This table gives calculated values of the formation energy, Fermi velocity and net spin moment per atom for 8 crystals that contain praseodymium. The calculations used PBEsol as implemented in VASP.

```json
[
  {"crystal": "PrAs", "structure": "rock salt", "formation energy (eV/atom)": -1.40, "mean Fermi velocity (×10⁵ m/s)": 0.377, "net moment per atom (μB)": 0.99},
  {"crystal": "PrBC", "structure": "I4mm", "formation energy (eV/atom)": 0.17, "mean Fermi velocity (×10⁵ m/s)": 0.795, "net moment per atom (μB)": 0.55},
  {"crystal": "LaPrCF", "structure": "R3m", "formation energy (eV/atom)": -1.48, "mean Fermi velocity (×10⁵ m/s)": 0.928, "net moment per atom (μB)": 0.50},
  {"crystal": "KPrH2", "structure": "P-3m1", "formation energy (eV/atom)": -0.18, "mean Fermi velocity (×10⁵ m/s)": 0.991, "net moment per atom (μB)": 0.65},
  {"crystal": "PrScZnAg", "structure": "P4mm", "formation energy (eV/atom)": -0.25, "mean Fermi velocity (×10⁵ m/s)": 1.043, "net moment per atom (μB)": 0.63},
  {"crystal": "PrPt3", "structure": "Cu3Au type", "formation energy (eV/atom)": -0.87, "mean Fermi velocity (×10⁵ m/s)": 1.081, "net moment per atom (μB)": 0.37},
  {"crystal": "PrCdHg2", "structure": "Heusler", "formation energy (eV/atom)": -0.45, "mean Fermi velocity (×10⁵ m/s)": 1.303, "net moment per atom (μB)": 0.57},
  {"crystal": "PrTl2Cd", "structure": "Heusler", "formation energy (eV/atom)": -0.26, "mean Fermi velocity (×10⁵ m/s)": 1.482, "net moment per atom (μB)": 0.58}
]
```

There is no obvious connection here between the net spin moment per atom and the formation energy. The highest formation energy in the table belongs to PrBC (0.17 eV/atom), the lowest to LaPrCF (-1.48 eV/atom).